## Gap between filled and empty levels and maximum atomic spin moment of silver-doped crystals

This brief covers 6 silver-doped crystals. Their gap between filled and empty levels and maximum atomic spin moment were calculated with LDA, run in CP2K. All structures were relaxed with PBEsol before these calculations.

| crystal | crystal structure | defect | gap between filled and empty levels (eV) | max. spin moment of an atom (μB) |
|---|---|---|---|---|
| MnO | R-3m | Ag-doped, −3.6% biaxial strain in the (0001) plane, cell of 28 atoms | 0.00 | 4.57 |
| SiGeO4 | P2_1/c | Ag-doped, cell of 36 atoms | 0.36 | 0.34 |
| TiMnO3 | R3c | Ag-doped, cell of 40 atoms | 0.00 | 4.45 |
| CsCdF3 | cubic perovskite | Ag-doped, cell of 35 atoms | 0.00 | 0.50 |
| ZrTi2Pb3O9 | Pmm2 | Ag-doped, cell of 30 atoms | 0.48 | 0.33 |
| CsCdBr3 | P6_3/mmc | Ag-doped, cell of 30 atoms | 0.30 | 0.25 |

Where the maximum atomic spin moment is larger, the gap between filled and empty levels is mostly smaller. Compare Ag-doped SiGeO4 with Ag-doped CsCdBr3: the maximum atomic spin moment is 0.34 μB against 0.25 μB, so larger for Ag-doped SiGeO4, while the gap between filled and empty levels of Ag-doped SiGeO4 is larger, 0.36 eV against 0.30 eV. Values of maximum atomic spin moment range from 0.25 μB for Ag-doped CsCdBr3 to 4.57 μB for Ag-doped MnO.